Each row of the table corresponds to one of 17 crystals of space group I4/mmm and gives its elastic constant C12, elastic constant C13 and elastic constant C33. The values were calculated with PET-OMAD-S using UPET.

| crystal | C12 (GPa) | C13 (GPa) | C33 (GPa) |
|---|---|---|---|
| K2Na3Cl5 | 19.24 | 7.94 | 48 |
| ZnPb3Se2S2 | 15.99 | 23.18 | 119 |
| KCu2Se2 | 24.46 | 28.29 | 44 |
| Cd5Te4Se | 54.00 | 28.47 | 105 |
| Ca4CCl4 | 14.72 | 40.23 | 65 |
| Pb4CCl4 | 44.39 | 41.29 | 54 |
| Ca2ZnN2 | 43.06 | 41.68 | 223 |
| BaZn2Si2 | 35.74 | 46.82 | 116 |
| Zr4Bi4C | 44.33 | 51.33 | 119 |
| Zr2Hf5C7 | 166.64 | 82.57 | 505 |
| LaRh2Si2 | 112.95 | 90.18 | 167 |
| Zr2HfC3 | 175.55 | 90.49 | 498 |
| V2Sn | 138.06 | 97.41 | 252 |
| ZrPd2 | 158.17 | 115.37 | 249 |
| Al2Os | 147.25 | 125.48 | 305 |
| Ta4VC5 | 261.71 | 136.01 | 587 |
| W4Mo3 | 202.15 | 201.71 | 442 |

- The elastic constant C12 ranges from 14.72 GPa for Ca4CCl4 up to 261.71 GPa for Ta4VC5.
- Looking at the elastic constant C13 and the elastic constant C12 side by side, the two tend to increase together: a higher elastic constant C13 mostly comes with a higher elastic constant C12.
- An example that runs the other way is BaZn2Si2, whose elastic constant C13 of 46.82 GPa is higher than the 28.47 GPa of Cd5Te4Se, while its elastic constant C12, 35.74 GPa, is lower than the 54.00 GPa found for Cd5Te4Se.
- For the 3 crystals that contain chlorine, the mean elastic constant C12 comes to 26.12 GPa, against 112.86 GPa for the other entries.